# Computed values of density of states near the Fermi level and surface energy for films with (100) faces that contain phosphorus

This table gives calculated values of the density of states near the Fermi level and surface energy for 13 films with (100) faces that contain phosphorus, with every calculation done in VASP at the r2SCAN level.

\begin{tabular}{lrrrr}
\hline
crystal & crystal structure & film & DOS within 0.2 eV of the Fermi level (states/eV per atom) & surface energy (J/m²) \\
\hline
ThAgPO(100) & P4/nmm & 5.9 Å & 0.19 & 1.581 \\
NbAsP(100) & C2/m & 7.9 Å & 0.27 & 2.164 \\
NiSi2P3(100) & Imm2 & 5.2 Å & 0.37 & 1.027 \\
CrP2(100) & C2/m & 7.1 Å & 0.48 & 1.525 \\
GaNi7P2(100) & I4/mmm & 5.4 Å & 0.57 & 1.849 \\
KNi2Sb2P2(100) & Immm & 6.3 Å & 0.57 & 0.774 \\
ZrNiP2(100) & P4/nmm & 5.4 Å & 0.60 & 1.689 \\
ThNi2P2(100) & P4/nmm & 6.1 Å & 0.60 & 1.287 \\
LuCoCuP2(100) & I-4m2 & 5.6 Å & 0.60 & 1.603 \\
CoP(100) & Pnma & 5.0 Å & 0.77 & 2.282 \\
LaNi2P2(100) & I4/mmm & 5.9 Å & 0.80 & 1.409 \\
ZrCuSiP(100) & P4/nmm & 5.3 Å & 0.81 & 2.031 \\
Cu2PS4(100) & I-42m & 13.3 Å & 0.85 & 0.326 \\
\hline
\end{tabular}

The density of states near the Fermi level ranges from 0.19 states/eV per atom for ThAgPO(100), which has the lowest density of states near the Fermi level, up to 0.85 states/eV per atom for Cu2PS4(100), which has the highest density of states near the Fermi level. In this table, the density of states near the Fermi level and the surface energy do not seem to be related in any clear way. A mean density of states near the Fermi level of 0.75 states/eV per atom is found for the 3 crystals that contain copper, against 0.52 states/eV per atom for all the others.